Calculations with PBE+U in GPAW provided the net spin moment per atom and density of states near the Fermi level of 10 crystals of space group Fm-3m, which are summarized in the table below. Before these calculations, all structures were relaxed with PBEsol. Note on the table: the mean atomic mass follows from the formula and is not an output of the calculations.

| crystal | net moment per atom (μB) | DOS within 0.2 eV of the Fermi level (states/eV per atom) | mean atomic mass (u) |
|---|---|---|---|
| Sr2CuSbO6 | 0.00 | 0.35 | 45.65 |
| CuWPb2O6 | 0.10 | 0.19 | 75.78 |
| Ba2CuWO6 | 0.10 | 0.19 | 61.80 |
| Rb2KVF6 | 0.20 | 0.75 | 37.50 |
| CaLaCo2O6 | 0.40 | 0.82 | 39.28 |
| Sr2FeCuO6 | 0.40 | 0.48 | 39.06 |
| Cs2LiMnF6 | 0.40 | 0.45 | 44.17 |
| K2LiMnF6 | 0.40 | 0.41 | 25.41 |
| Sr2FeCoO6 | 0.63 | 0.50 | 38.60 |
| Fe2SnPbO6 | 0.82 | 0.28 | 53.36 |

CaLaCo2O6 and Sr2FeCuO6 have nearly the same mean atomic mass (39.28 u and 39.06 u), but their density of states near the Fermi level differs clearly: 0.82 states/eV per atom against 0.48 states/eV per atom. When the crystals are compared pairwise, the one with the higher mean atomic mass mostly has the lower density of states near the Fermi level. Not every pair follows the rule. For CaLaCo2O6 the mean atomic mass is 39.28 u and for K2LiMnF6 it is 25.41 u, yet the density of states near the Fermi level of CaLaCo2O6 (0.82 states/eV per atom) is higher than that of K2LiMnF6 (0.41 states/eV per atom). The mean density of states near the Fermi level is 0.54 states/eV per atom for the crystals outside the group of 4 that contain copper, and 0.30 states/eV per atom within that group.